## Computed formation energy and volume per atom for crystals of three elements

The following table gives formation energy and volume per atom for 17 crystals of three elements. The values were obtained from LDA calculations performed with SIESTA 5.4.2. Unlike the other columns, the mean atomic mass is determined by the formula alone.

| crystal | structure | formation energy (eV/atom) | volume per atom (Å³) | mean atomic mass (u) |
|---|---|---|---|---|
| MgRuAs2 | R3m | 0.19 | 22.88 | 69 |
| InAuSn2 | P-6m2 | -0.03 | 24.95 | 137 |
| Cu3SbSe4 | I-42m | -0.04 | 22.26 | 79 |
| Sb4Te5Se | Cm | -0.09 | 30.03 | 120 |
| GaIn6As7 | R3 | -0.24 | 27.01 | 92 |
| Ti3Al2Cu | P2/m | -0.31 | 14.61 | 44 |
| Ga2InP3 | Cm | -0.31 | 21.59 | 58 |
| GaInN2 | P3m1 | -0.56 | 13.16 | 53 |
| Li12Bi3Sb | Pm-3m | -0.64 | 17.39 | 52 |
| TaNbP2 | C2/m | -0.65 | 15.82 | 84 |
| MgScAu2 | Heusler | -0.83 | 17.47 | 116 |
| Mo3SnS8 | P-6m2 | -0.87 | 17.90 | 55 |
| Mg2AsBr | P3m1 | -0.89 | 25.43 | 51 |
| YSc4N5 | C2/m | -2.49 | 11.55 | 34 |
| TiCrO3 | R3c | -2.93 | 9.39 | 30 |
| TaNb3O8 | Cmmm | -3.02 | 11.45 | 49 |
| YAgF4 | R-3m | -3.35 | 13.66 | 45 |

- A larger volume per atom is, for the most part, accompanied by a higher mean atomic mass.
- The tendency does not hold for Mg2AsBr compared with TaNbP2. Although the volume per atom of Mg2AsBr is larger, 25.43 Å³ as opposed to 15.82 Å³, its mean atomic mass of 51 u is lower than the 84 u of TaNbP2.
- Li12Bi3Sb and MgScAu2 have nearly the same volume per atom (17.39 Å³ and 17.47 Å³) but clearly different values of mean atomic mass (52 u and 116 u).